Table of calculated refractive index at 193 nm, volume per atom and density: crystals of three elements

The table below lists the refractive index at 193 nm, volume per atom and density of 6 crystals of three elements. All values were calculated with rSCAN in VASP.

```
crystal,refractive index at 193 nm,volume per atom (Å³),density (g/cm³)
MgSiP2 (I-42d),1.824,20.7,2.291
CdSnP2 (P-4m2),1.464,25.4,4.784
YAlO3 (cubic perovskite),2.699,9.9,5.486
CdPbP2 (P-4m2),1.377,27.0,5.859
LaAlO3 (cubic perovskite),2.174,10.8,6.589
MoSiGe (P3_212),2.299,14.2,7.683
```

The highest refractive index at 193 nm in the table belongs to YAlO3 (2.699), and the lowest belongs to CdPbP2 (1.377). The refractive index at 193 nm and the volume per atom mostly move in opposite directions. A crystal with a higher refractive index at 193 nm usually has a smaller volume per atom. Compare MoSiGe and LaAlO3: the refractive index at 193 nm is higher for MoSiGe (2.299 as opposed to 2.174), yet the volume per atom of MoSiGe is larger, at 14.2 Å³ against 10.8 Å³. Taking the 3 crystals that contain phosphorus as one group, their mean refractive index at 193 nm is 1.555. The remaining crystals have a mean of 2.391.